# Crystals that contain bismuth: maximum zone-centre phonon frequency without LO shift, minimum optical phonon frequency, density and mean nearest-neighbour distance

6 crystals that contain bismuth, maximum zone-centre phonon frequency without LO shift, minimum optical phonon frequency, density and mean nearest-neighbour distance. All values calculated with r2SCAN in VASP.

| crystal | max. phonon at Γ, no LO shift (cm⁻¹) | min. optical phonon at Γ (cm⁻¹) | density (g/cm³) | mean nearest-neighbour distance (Å) |
|---|---|---|---|---|
| BiP (R3m) | 235 | 159.7 | 7.62 | 2.74 |
| Ca4BiAs (I4mm) | 233 | 72.3 | 4.05 | 3.10 |
| Ga4BiAs3 (P-43m) | 244 | 58.7 | 5.94 | 2.51 |
| CaBi3 (Cu3Au type) | 133 | 57.3 | 8.99 | 3.52 |
| InBi2BrO4 (P4/mmm) | 553 | 36.5 | 8.29 | 2.39 |
| TiBiO3 (cubic perovskite) | 534 | -93.3 | 8.26 | 2.13 |

- In most cases, the higher the maximum zone-centre phonon frequency without LO shift, the smaller the mean nearest-neighbour distance.
- One exception: InBi2BrO4, with maximum zone-centre phonon frequency without LO shift 553 cm⁻¹, has a mean nearest-neighbour distance of 2.39 Å, while TiBiO3, with maximum zone-centre phonon frequency without LO shift 534 cm⁻¹, has 2.13 Å. So InBi2BrO4 has the higher maximum zone-centre phonon frequency without LO shift but its mean nearest-neighbour distance is larger.
- The mean nearest-neighbour distance of CaBi3, 3.52 Å, is the largest in the table. That of TiBiO3, 2.13 Å, is the smallest.

Imaginary phonon frequencies appear in the table with a minus sign. A structure with such a frequency is not stable in the form computed.